**Crystals that contain oxygen: density, formation energy, volume per atom and band gap**

For 13 crystals that contain oxygen, the density, formation energy, volume per atom and band gap shown below come from calculations with LDA, run in SIESTA.

| crystal | density (g/cm³) | formation energy (eV/atom) | volume per atom (Å³) | band gap (eV) |
|---|---|---|---|---|
| TiAlO3 (R3c) | 4.427 | -3.403 | 9.216 | 0.00 |
| RuBiO3 (R3m) | 9.817 | -1.205 | 12.113 | 0.00 |
| NaNbO3 (P4/mbm) | 4.707 | -2.883 | 11.562 | 1.57 |
| ZrHfTiNbO8 (P2) | 5.799 | -3.528 | 12.849 | 0.00 |
| Ti2O3 (R-3c) | 4.796 | -3.438 | 9.953 | 0.00 |
| ZrHfSi2O8 (I-4m2) | 5.963 | -3.609 | 10.533 | 4.73 |
| Ca2In2O5 (Ima2) | 5.248 | -2.535 | 13.702 | 1.11 |
| ZrHfPb2O6 (P4/mmm) | 9.447 | -2.962 | 13.712 | 2.38 |
| MgGeO3 (Cmcm) | 5.321 | -2.478 | 9.047 | 2.70 |
| TaVO5 (Pm) | 6.326 | -2.981 | 11.696 | 0.59 |
| Li8NbO6 (R-3) | 3.236 | -2.327 | 8.360 | 0.00 |
| ZrPbSeO2 (P4/mmm) | 7.463 | -2.103 | 18.218 | 0.97 |
| ScAgO2 (R-3m) | 5.840 | -2.637 | 13.137 | 2.18 |

By and large, the larger the volume per atom, the higher the density. Ca2In2O5 and ZrHfSi2O8 go against this tendency. Ca2In2O5 has the larger volume per atom (13.702 Å³ against 10.533 Å³), yet its density is lower than that of ZrHfSi2O8: 5.248 g/cm³ compared with 5.963 g/cm³. Likewise, the volume per atom of NaNbO3 is larger than that of MgGeO3, 11.562 Å³ compared with 9.047 Å³, and still its density is lower: 4.707 g/cm³ for NaNbO3, 5.321 g/cm³ for MgGeO3. Density is simply the mean atomic mass divided by the volume per atom. With the mass in u and the volume in Å³, multiplying by 1.6605 gives the density in g/cm³. RuBiO3 tops the list for density with 9.817 g/cm³, while Li8NbO6 comes last with 3.236 g/cm³. Take Ca2In2O5 and ZrHfPb2O6. Their volumes per atom almost coincide at 13.702 Å³ and 13.712 Å³, but their densities, 5.248 g/cm³ and 9.447 g/cm³, are clearly apart. The 3 crystals that contain niobium have a mean density of 4.581 g/cm³, the others one of 6.465 g/cm³.